Calculated band gap, volume per atom, Fermi velocity and density of crystals that contain oxygen

For 8 crystals that contain oxygen, band gap, volume per atom, Fermi velocity and density were computed. The method was optB88-vdW, and the program was VASP. The table shows the results.

```
crystal     structure  band gap (eV)  volume per atom (Å³)  mean Fermi velocity (×10⁵ m/s)  density (g/cm³)
CoPtO2           R-3m           0.00                  10.5                            5.22           11.306
CoNiO2           R-3m           0.00                   9.7                            2.37            6.423
CuBiO2           P4mm           0.00                  14.6                            4.99            8.685
CoPtSeO           R3m           0.00                  14.2                            3.23           10.190
CdO         rock salt           0.00                  13.5                            2.16            7.912
Hf2CO            R-3m           0.00                  12.2                            6.94           13.054
Cu2O     antifluorite           0.00                  11.4                            1.05            6.937
SrCrO2         P4/mmm           0.00                  13.7                            2.08            5.217
```

Where the Fermi velocity is higher, the density is mostly higher too. CoNiO2 does not follow this. Its Fermi velocity is higher than that of CdO, 2.37 ×10⁵ m/s against 2.16 ×10⁵ m/s. Yet its density is lower: 6.423 g/cm³ against 7.912 g/cm³. Hf2CO has the highest density in the table, 13.054 g/cm³. The lowest density belongs to SrCrO2, with 5.217 g/cm³.